Here are 7 crystals that contain germanium with their minimum optical phonon frequency, density, bulk modulus and Debye temperature. Every value comes from a SevenNet-0 calculation in SevenNet 0.13.0.

| crystal | min. optical phonon at Γ (cm⁻¹) | density (g/cm³) | bulk modulus (GPa) | elastic Debye temperature (K) |
|---|---|---|---|---|
| HfGeO4 (P4/nbm) | 115.01 | 8.4 | 236.9 | 444 |
| MgGeO3 (Pnma) | -63.01 | 5.0 | 185.7 | 698 |
| ZrHfGe2O8 (C222) | 66.29 | 5.9 | 166.3 | 423 |
| Zr3WSi2Ge2 (Pm) | 67.82 | 7.8 | 155.5 | 279 |
| Lu2SiGeO7 (Pm) | 75.49 | 6.6 | 105.0 | 417 |
| HfGeO4 (P2_1) | 13.37 | 3.4 | 101.2 | 266 |
| Ge11C (Cm) | 45.98 | 5.3 | 52.1 | 218 |

Sort by minimum optical phonon frequency and the density mostly climbs along, though a few crystals step out of line. Compare Lu2SiGeO7 and Zr3WSi2Ge2. The minimum optical phonon frequency of Lu2SiGeO7 is higher (75.49 cm⁻¹ against 67.82 cm⁻¹), but its density is lower (6.6 g/cm³ against 7.8 g/cm³). The minimum optical phonon frequency spans from MgGeO3, at -63.01 cm⁻¹, to HfGeO4 (P4/nbm), at 115.01 cm⁻¹. Negative values in the phonon column are how imaginary frequencies are listed. Any such value means the structure is unstable in this form.